10 lead-doped crystals were calculated with r2SCAN in the unnamed code. The table gives their change in volume per atom, gap between filled and empty levels and distance to the site's neighbours.

\begin{tabular}{lrrrrr}
\hline
crystal & crystal structure & defect & change in volume (\%) & gap between filled and empty levels (eV) & mean distance to neighbours (Å) \\
\hline
SiO2 & rutile & Pb-doped, cell of 48 atoms & 4.50 & 4.11 & 2.0399 \\
Sr2SnO4 & Cmce & Pb-doped, cell of 28 atoms & 2.22 & 2.97 & 2.1454 \\
Al2O3 & Pbcn & Pb-doped, cell of 40 atoms & 4.87 & 0.28 & 2.2416 \\
CaAl2O4 & P2\_1/m & Pb-doped, cell of 28 atoms & 7.21 & 0.35 & 2.2491 \\
BaIn2O4 & P2\_1/m & Pb-doped, cell of 28 atoms & 2.15 & 0.00 & 2.3456 \\
Al2GaInP4 & R3m & Pb-doped, cell of 32 atoms & 2.67 & 0.00 & 2.6538 \\
KSbO3 & R-3 & Pb-doped, cell of 40 atoms & 1.79 & 0.00 & 2.7479 \\
Al2Ru & Fddd & Pb-doped, cell of 48 atoms & 1.75 & 0.00 & 2.7546 \\
Al8SbAs7 & C2 & Pb-doped, cell of 32 atoms & 2.37 & 0.06 & 2.8124 \\
Cu3PSe4 & Pmn2\_1 & Pb-doped, cell of 32 atoms & 4.50 & 0.00 & 2.9254 \\
\hline
\end{tabular}

Crystals with a larger gap between filled and empty levels mostly have a smaller distance to the site's neighbours. Compare Pb-doped Al8SbAs7 with Pb-doped BaIn2O4: gap between filled and empty levels 0.06 eV and 0.00 eV, distance to the site's neighbours 2.8124 Å and 2.3456 Å. Here the larger gap between filled and empty levels comes with the larger distance to the site's neighbours. 5 entries contain aluminium. Their gap between filled and empty levels averages 0.14 eV, compared with 1.42 eV for the others.